Listed below are 6 point defects in crystals that contain copper with their density of states near the Fermi level and change in volume per atom, all calculated with HSE06 using the unnamed code.

```
crystal,crystal structure,defect,DOS within 0.4 eV of the Fermi level (states/eV per atom),change in volume (%)
Al2Cu,I4/mcm,12.5% Nb,0.323,3.7
Cu3Au,Cu3Au type,"Pd-doped, cell of 32 atoms",0.210,-0.8
Cu3BiSe4,I-42m,"W-doped, cell of 32 atoms",0.201,-0.9
CuAu,P4/mmm,12.5% Ag,0.224,0.3
MgCu2O3,Pmmn,"As-doped, cell of 48 atoms",0.196,4.1
Cu3AsSe4,I-42m,"Sb-doped, cell of 32 atoms",0.135,1.0
```

In this set, the change in volume per atom does not follow the density of states near the Fermi level in any clear way. Among these crystals, the density of states near the Fermi level is highest for Al2Cu with 12.5% Nb (0.323 states/eV per atom) and lowest for Sb-doped Cu3AsSe4 (0.135 states/eV per atom).